# Maximum instantaneous d-shell moment and maximum lasting d-shell moment of crystals that contain manganese

For 10 crystals that contain manganese, the maximum instantaneous d-shell moment and maximum lasting d-shell moment were calculated with PBEsol+DMFT in w2dynamics, and the results are collected below. Before these calculations, the structures were relaxed with PBEsol, which is not the method used for the values themselves. The DMFT results are for the paramagnetic state at 600 K. Unlike the other columns, the mean atomic mass is not calculated but taken from the chemical formula.

\begin{tabular}{lrrrr}
\hline
crystal & structure & max. instantaneous moment of a d shell (μB) & mean atomic mass (u) & max. lasting moment of a d shell (μB) \\
\hline
MnAg4Sn & R3m & 4.1 & 100.85 & 4.0 \\
Mn3CdGe2 & P6/mmm & 2.9 & 70.41 & 2.4 \\
Mn3Zn12Fe & Im-3m & 2.7 & 62.83 & 2.2 \\
Mn3ZnGe2 & P6/mmm & 2.5 & 62.58 & 1.8 \\
MnCo & R-3m & 2.2 & 56.94 & 0.9 \\
Mn4Co3Ni & P4/mmm & 3.6 & 56.91 & 3.4 \\
Mn4FeCo3 & P4/mmm & 3.4 & 56.55 & 3.1 \\
Mn2SiGe & P2\_1 & 2.1 & 52.65 & 0.9 \\
Ti2MnAl2FeNi2 & P-4m2 & 1.8 & 47.23 & 0.5 \\
Mn3N2 & I4/mmm & 3.9 & 38.57 & 3.7 \\
\hline
\end{tabular}

Crystals with a larger maximum lasting d-shell moment tend to have a larger maximum instantaneous d-shell moment as well. The largest maximum lasting d-shell moment belongs to MnAg4Sn (4.0 μB) and the smallest to Ti2MnAl2FeNi2 (0.5 μB).